# Computed band gap, ionisation energy and electron affinity for films with (010) faces

This table lists the band gap, ionisation energy and electron affinity of 12 films with (010) faces, calculated with optB86b-vdW in VASP 6.6.1. Before these calculations, all structures had been relaxed with r2SCAN.

```
crystal         crystal structure    film  band gap (eV)  ionisation energy (eV)  electron affinity (eV)
Ge2SiN4(010)               P2_1/m   4.5 Å          0.564                   6.145                     5.6
Si2GeSnC2(010)                 Cm   6.9 Å          0.231                   4.884                     4.7
HgP4(010)                  P2_1/c  15.6 Å          0.509                   5.095                     4.6
PbTe(010)               NiAs type  15.5 Å          0.433                   4.855                     4.4
Cd3SeS2(010)                 Imm2   6.3 Å          1.441                   5.786                     4.3
In3SbAsP(010)                  Cm   8.9 Å          0.888                   4.994                     4.1
TaInO4(010)                  P2/c  11.6 Å          3.107                   7.163                     4.1
Sn2Pb3S5(010)                C2/m  11.7 Å          1.198                   4.503                     3.3
Na3PN2O6(010)                Imm2  15.7 Å          2.364                   5.454                     3.1
K4HfCS6(010)                 Imm2   5.7 Å          1.903                   4.107                     2.2
KClO3(010)                 P2_1/m  11.2 Å          5.135                   6.888                     1.8
CsO(010)                     Immm  12.7 Å          0.730                   2.421                     1.7
```

Crystals with a larger band gap tend to have a smaller electron affinity. Not every pair fits. The band gap of TaInO4(010) is larger than that of CsO(010) (3.107 eV against 0.730 eV), and still the electron affinity of TaInO4(010) is larger (4.1 eV against 1.7 eV). The largest electron affinity in the table belongs to Ge2SiN4(010), at 5.6 eV, and the smallest electron affinity belongs to CsO(010), at 1.7 eV.